Below are 16 copper-doped crystals. For each, gap between filled and empty levels and distance to the site's neighbours were calculated with HSE06, using the unnamed plane-wave code.

```json
[
  {"crystal": "WO3", "crystal structure": "P6/mmm", "defect": "Cu-doped, cell of 24 atoms", "gap between filled and empty levels (eV)": 0.00, "mean distance to neighbours (Å)": 1.901},
  {"crystal": "BeCdGe2P4", "crystal structure": "I-4", "defect": "Cu-doped, cell of 40 atoms", "gap between filled and empty levels (eV)": 0.00, "mean distance to neighbours (Å)": 2.284},
  {"crystal": "Ba2ZnAsN", "crystal structure": "P2_1/m", "defect": "Cu-doped, cell of 40 atoms", "gap between filled and empty levels (eV)": 0.00, "mean distance to neighbours (Å)": 1.905},
  {"crystal": "GaSb", "crystal structure": "zinc blende", "defect": "Cu-doped, cell of 32 atoms", "gap between filled and empty levels (eV)": 0.00, "mean distance to neighbours (Å)": 2.542},
  {"crystal": "Mg2ZnSe2S", "crystal structure": "Cmc2_1", "defect": "Cu-doped, cell of 48 atoms", "gap between filled and empty levels (eV)": 1.11, "mean distance to neighbours (Å)": 2.389},
  {"crystal": "Mg2AlAgS4", "crystal structure": "I-42m", "defect": "Cu-doped, cell of 40 atoms", "gap between filled and empty levels (eV)": 1.14, "mean distance to neighbours (Å)": 2.334},
  {"crystal": "Si2N2O", "crystal structure": "Cmc2_1", "defect": "Cu-doped, cell of 40 atoms", "gap between filled and empty levels (eV)": 1.22, "mean distance to neighbours (Å)": 1.859},
  {"crystal": "Ga2O3", "crystal structure": "C2/m", "defect": "Cu-doped, cell of 30 atoms", "gap between filled and empty levels (eV)": 1.78, "mean distance to neighbours (Å)": 1.861},
  {"crystal": "BiFeO3", "crystal structure": "R3c", "defect": "Cu-doped, cell of 40 atoms", "gap between filled and empty levels (eV)": 2.08, "mean distance to neighbours (Å)": 2.009},
  {"crystal": "GeO2", "crystal structure": "P4_12_12", "defect": "Cu-doped, cell of 24 atoms", "gap between filled and empty levels (eV)": 2.14, "mean distance to neighbours (Å)": 1.801},
  {"crystal": "In2O3", "crystal structure": "R-3c", "defect": "Cu-doped, cell of 30 atoms", "gap between filled and empty levels (eV)": 2.49, "mean distance to neighbours (Å)": 2.046},
  {"crystal": "Ni2SiO4", "crystal structure": "spinel", "defect": "Cu-doped, cell of 28 atoms", "gap between filled and empty levels (eV)": 2.76, "mean distance to neighbours (Å)": 2.081},
  {"crystal": "MgWO4", "crystal structure": "P2/c", "defect": "Cu-doped, cell of 24 atoms", "gap between filled and empty levels (eV)": 3.14, "mean distance to neighbours (Å)": 2.100},
  {"crystal": "LiTaO3", "crystal structure": "R3c", "defect": "Cu-doped, cell of 70 atoms", "gap between filled and empty levels (eV)": 3.28, "mean distance to neighbours (Å)": 2.402},
  {"crystal": "BaMgF4", "crystal structure": "Cmc2_1", "defect": "Cu-doped, cell of 24 atoms", "gap between filled and empty levels (eV)": 4.89, "mean distance to neighbours (Å)": 2.043},
  {"crystal": "CaF2", "crystal structure": "fluorite", "defect": "Cu-doped, cell of 24 atoms", "gap between filled and empty levels (eV)": 4.99, "mean distance to neighbours (Å)": 2.298}
]
```

For Cu-doped Mg2ZnSe2S and Cu-doped LiTaO3, the distance to the site's neighbours is close: 2.389 Å and 2.402 Å. The gap between filled and empty levels, however, is 1.11 eV for Cu-doped Mg2ZnSe2S and 3.28 eV for Cu-doped LiTaO3. No clear link between the distance to the site's neighbours and the gap between filled and empty levels appears here.